## A table of change in volume per atom and distance to the site's neighbours for aluminium-doped crystals that contain tellurium

The table below lists the change in volume per atom and distance to the site's neighbours of 14 aluminium-doped crystals that contain tellurium, all calculated with rVV10 in the unnamed code.

| crystal | crystal structure | defect | change in volume (%) | mean distance to neighbours (Å) |
|---|---|---|---|---|
| TiTe2 | CdI2 type | Al-doped, cell of 27 atoms | 1.01 | 2.8122 |
| Ge4TeSe2S | Pm | Al-doped, cell of 32 atoms | −0.89 | 2.3037 |
| AuGe2SbTe5 | P3m1 | Al-doped, cell of 36 atoms | 0.07 | 2.9040 |
| Y2Ge2Te5 | P-3m1 | Al-doped, cell of 36 atoms | −0.41 | 3.0108 |
| InGe2SbTe5 | P3m1 | Al-doped, cell of 36 atoms | −0.60 | 2.7758 |
| HgSnTeSe | Pm | Al-doped, −1.6% biaxial strain in the (100) plane, cell of 32 atoms | −0.67 | 2.8879 |
| Pb2Bi2Te5 | P-3m1 | Al-doped, cell of 36 atoms | −0.30 | 2.6543 |
| WMoTe2S2 | Cm | Al-doped, cell of 36 atoms | 0.54 | 2.6934 |
| Ta2W2TeS7 | P3m1 | Al-doped, cell of 48 atoms | 0.54 | 2.7091 |
| Sc2Ge2Te5 | P-3m1 | Al-doped, cell of 36 atoms | −0.51 | 2.9772 |
| SnSb2Te4 | R-3m | Al-doped, cell of 28 atoms | −1.75 | 3.0156 |
| Ge2Sb2Te5 | P-3m1 | Al-doped, cell of 36 atoms | −0.66 | 2.9689 |
| SnSb2Te2Se2 | R3m | Al-doped, cell of 28 atoms | −0.60 | 2.4514 |
| As2Te3 | C2/m | Al-doped, cell of 30 atoms | 0.22 | 2.7455 |

We looked for a connection between change in volume per atom and distance to the site's neighbours in these data but found none that is clear. If we separate out the 3 crystals that contain selenium, their distance to the site's neighbours averages 2.5477 Å, against 2.8424 Å for the others. Of all the crystals in the table, Al-doped SnSb2Te4 has the largest distance to the site's neighbours, at 3.0156 Å, and Al-doped Ge4TeSe2S the smallest distance to the site's neighbours, at 2.3037 Å.